Results for crystals that contain oxygen: mean nearest-neighbour distance and density

This table contains mean nearest-neighbour distance and density of 10 crystals that contain oxygen. The values come from PET-OMAD-S calculations run in UPET 0.3.1.

```
crystal	structure	mean nearest-neighbour distance (Å)	density (g/cm³)
Al2Ge2O7	C2/c	1.746	4.1
Ca3V2O7	I4/mmm	2.005	4.1
La3ScO6	R-3	2.191	5.7
GeSnO4	Cmmm	1.928	6.6
Sr2ZrHfO6	P4/mbm	2.174	6.6
Zr3HfO8	Amm2	2.064	7.3
MgTa2O6	P4_2/mnm	1.989	7.8
CuWO4	P-1	1.852	7.8
TiSnPb2O6	Amm2	2.044	8.6
HfSnPb2O6	Pmm2	2.129	9.7
```

The mean nearest-neighbour distance ranges from 1.746 Å for Al2Ge2O7 to 2.191 Å for La3ScO6. Within this set, mean nearest-neighbour distance does not follow density in any clear way.